This table collects calculated minimum direct gap, mean nearest-neighbour distance, minimum optical phonon frequency and maximum zone-centre phonon frequency without LO shift for 8 crystals that contain silver. The calculations were carried out in the unnamed code with r2SCAN.

```
crystal     structure  minimum direct gap (eV)  mean nearest-neighbour distance (Å)  min. optical phonon at Γ (cm⁻¹)  max. phonon at Γ, no LO shift (cm⁻¹)
In2CuAgTe4        I-4                    0.437                                 2.67                               40                                 170.1
Cs2AlAgCl6      Fm-3m                    2.887                                 2.65                               56                                 307.7
AlAgSe2         I-42d                    1.786                                 2.46                               28                                 360.2
InAgO2           R-3m                    1.505                                 2.11                               81                                 611.6
LaAgO2       P6_3/mmc                    3.385                                 2.14                               24                                 621.6
AlAgO2           P3m1                    2.338                                 1.98                              −41                                 680.8
CrAg2O4          Cmcm                    1.400                                 1.83                               32                                 882.8
AgPN2           I-42d                    3.098                                 1.83                               97                                1099.2
```

Broadly speaking, the maximum zone-centre phonon frequency without LO shift falls as the mean nearest-neighbour distance rises, though there are some exceptions. One exception concerns LaAgO2 and InAgO2. The mean nearest-neighbour distance is larger for LaAgO2 (2.14 Å) than for InAgO2 (2.11 Å), while the maximum zone-centre phonon frequency without LO shift of LaAgO2, at 621.6 cm⁻¹, is higher than that of InAgO2, at 611.6 cm⁻¹.

Where the table gives a negative phonon frequency, this is to be understood as an imaginary one, and it implies that the crystal is not stable in the structure shown.